Calculated elastic constant C44 and Debye temperature of crystals of space group Pm-3m

The table below covers 11 crystals of space group Pm-3m. For each one it gives the elastic constant C44 and Debye temperature as I computed them with SevenNet-0 in SevenNet.

| crystal | C44 (GPa) | elastic Debye temperature (K) |
|---|---|---|
| Li3IrN | 9 | 250 |
| Ba3SiO | 13 | 189 |
| CoNi3Pt8 | 14 | 158 |
| Na3AuO | 18 | 250 |
| Eu3GaO | 23 | 218 |
| Ca3ZnS4 | 28 | 388 |
| TaMo3C4 | 33 | 343 |
| Ca3GeO | 33 | 380 |
| Sc3TiN4 | 92 | 705 |
| Mg3ZnO4 | 96 | 675 |
| Hf3VC4 | 112 | 527 |

Crystals with a higher Debye temperature mostly have a higher elastic constant C44 as well, though not in every case. It doesn't hold for every pair. For Li3IrN I get a Debye temperature of 250 K and an elastic constant C44 of 9 GPa, for CoNi3Pt8 a Debye temperature of 158 K and an elastic constant C44 of 14 GPa, so Li3IrN has the higher Debye temperature but its elastic constant C44 is lower. Of all the entries, Hf3VC4 comes out with the highest elastic constant C44 (112 GPa), while the lowest elastic constant C44 belongs to Li3IrN (9 GPa).